Listed below are 10 crystals that contain caesium with their minimum direct gap and formation energy, as computed with r2SCAN in VASP 6.6.1.

```json
[
  {"crystal": "CsAuO", "structure": "Cmcm", "minimum direct gap (eV)": 1.9, "formation energy (eV/atom)": -0.94},
  {"crystal": "Cs2Pb2BrCl5", "structure": "I4/mmm", "minimum direct gap (eV)": 2.3, "formation energy (eV/atom)": -1.73},
  {"crystal": "CsKTl2O2", "structure": "P-1", "minimum direct gap (eV)": 1.8, "formation energy (eV/atom)": -1.10},
  {"crystal": "Cs2GePbO4", "structure": "C2", "minimum direct gap (eV)": 2.9, "formation energy (eV/atom)": -1.64},
  {"crystal": "Cs2Ca2Br3Cl3", "structure": "Pmm2", "minimum direct gap (eV)": 5.4, "formation energy (eV/atom)": -2.48},
  {"crystal": "Cs2Pb2Br3Cl3", "structure": "Pmm2", "minimum direct gap (eV)": 2.2, "formation energy (eV/atom)": -1.67},
  {"crystal": "CsBaBr3", "structure": "Pnma", "minimum direct gap (eV)": 5.0, "formation energy (eV/atom)": -2.45},
  {"crystal": "Cs2SnI3Br3", "structure": "R3m", "minimum direct gap (eV)": 0.9, "formation energy (eV/atom)": -1.39},
  {"crystal": "Cs2NaLaCl6", "structure": "P4/mmm", "minimum direct gap (eV)": 4.3, "formation energy (eV/atom)": -2.42},
  {"crystal": "Cs2PtI3F3", "structure": "Fmm2", "minimum direct gap (eV)": 0.9, "formation energy (eV/atom)": -1.67}
]
```

The table shows a tendency for the formation energy and the minimum direct gap to vary in opposite directions. CsAuO and Cs2PtI3F3 are one exception. CsAuO has the higher formation energy of the two, -0.94 eV/atom compared with -1.67 eV/atom, while its minimum direct gap, 1.9 eV, is larger than that of Cs2PtI3F3, 0.9 eV. Cs2GePbO4 and Cs2PtI3F3 differ little in formation energy, -1.64 eV/atom compared with -1.67 eV/atom, but considerably in minimum direct gap, 2.9 eV compared with 0.9 eV.